Computed values: density of states near the Fermi level and mean nearest-neighbour distance of crystals of space group P-3m1 that contain selenium

In this example, GPAW 26.7.0 and PBE+D3(BJ) were used to calculate the density of states near the Fermi level and mean nearest-neighbour distance for 9 crystals of space group P-3m1 that contain selenium, and the results are collected in the table below. The column with the mean atomic mass is worked out from the formula and is not an output of the calculations.

```
crystal     DOS within 0.2 eV of the Fermi level (states/eV per atom)  mean atomic mass (u)  mean nearest-neighbour distance (Å)
VSn2Se6                                                          0.36                    85                                2.652
Hf2TaSe2S4                                                       0.28                    92                                2.545
Ti3AgSe6                                                         0.45                    73                                2.575
Zn2Ga2Se5                                                        0.26                    74                                2.572
TiNb2Se2S4                                                       0.49                    58                                2.476
Sn3Te2Se4                                                        0.27                   103                                2.809
TiSnSe4                                                          0.21                    80                                2.636
Al2GaInSe6                                                       0.36                    71                                2.526
ZrTiSe4                                                          0.22                    76                                2.615
```

As a general pattern, the mean atomic mass tends to be higher where the mean nearest-neighbour distance is larger. Some crystals may not follow it. Looking closely, ZrTiSe4 and Hf2TaSe2S4 do not fit the pattern. The mean nearest-neighbour distance is 2.615 Å for ZrTiSe4 and 2.545 Å for Hf2TaSe2S4, while the mean atomic mass is 76 u for ZrTiSe4 and 92 u for Hf2TaSe2S4, so the mean atomic mass of ZrTiSe4 is lower. The largest mean nearest-neighbour distance belongs to Sn3Te2Se4, at 2.809 Å. At the other end sits TiNb2Se2S4, whose mean nearest-neighbour distance of 2.476 Å is the smallest in the table.